# Calculated volume per atom, minimum direct gap and density of crystals of two elements

The volume per atom, minimum direct gap and density were calculated for 9 crystals of two elements. The method is r2SCAN+D4. The program is the unnamed code. Mean atomic mass is fixed by the formula. It is not an output of the calculations.

```
crystal  structure  volume per atom (Å³)  minimum direct gap (eV)  mean atomic mass (u)  density (g/cm³)
CF4           C2/c                12.563                    10.55                  17.6            2.326
CaF2          Pnma                12.189                     8.78                  26.0            3.546
CaF2      fluorite                13.333                     8.33                  26.0            3.241
MgF2        rutile                10.775                     8.12                  20.8            3.200
CaF2          Pnnm                15.744                     7.62                  26.0            2.745
CaF2        rutile                15.749                     7.62                  26.0            2.744
SiO2        rutile                 7.742                     6.61                  20.0            4.296
ZnS         P6_3mc                19.351                     2.78                  48.7            4.181
GaP       wurtzite                20.015                     1.77                  50.3            4.177
```

- The volume per atom and the mean atomic mass tend to rise together. A larger volume per atom mostly goes with a higher mean atomic mass.
- The tendency does not hold for CF4 and MgF2. The volume per atom of CF4 is larger (12.563 Å³, against 10.775 Å³ for MgF2). Its mean atomic mass is lower (17.6 u, against 20.8 u).
- The volume per atom is largest for GaP (20.015 Å³) and smallest for SiO2 (7.742 Å³).